What follows is a table of density and mean nearest-neighbour distance for 8 crystals of four elements, computed with PBEsol in Quantum ESPRESSO. Mean atomic mass in the table comes from the formula, not from the calculations.

| crystal | structure | density (g/cm³) | mean nearest-neighbour distance (Å) | mean atomic mass (u) |
|---|---|---|---|---|
| LiScN2Cl2 | P2_1/c | 2.2 | 1.914 | 25 |
| YAl2InO6 | Cm | 4.8 | 1.851 | 35 |
| Ga2InAs2P | P3m1 | 5.1 | 2.438 | 73 |
| ZnCd2Hg2Se5 | Imm2 | 6.6 | 2.587 | 109 |
| Pb4TeSe2S | Pmmm | 8.2 | 3.014 | 143 |
| ZrHfPb2O6 | R3m | 9.0 | 2.107 | 78 |
| MgAgAuSn | F-43m | 9.8 | 2.905 | 112 |
| Fe2Ni2Ir5Si | P4/mmm | 16.4 | 2.516 | 122 |

By and large, the mean atomic mass is higher for crystals whose density is higher. An exception shows up with MgAgAuSn, whose density of 9.8 g/cm³ is higher than that of Pb4TeSe2S (8.2 g/cm³). Its mean atomic mass, 112 u, is nonetheless lower than the 143 u of Pb4TeSe2S. With 28.87 Å³ per atom against 18.88 Å³, the atoms of Pb4TeSe2S are spread out more than those of MgAgAuSn. That explains why Pb4TeSe2S is the less dense crystal even though its atoms are heavier. Of all entries, Fe2Ni2Ir5Si shows the highest density, 16.4 g/cm³, and LiScN2Cl2 the lowest, 2.2 g/cm³. Whether every crystal here can be made is not something these calculations show. Some are known only on paper.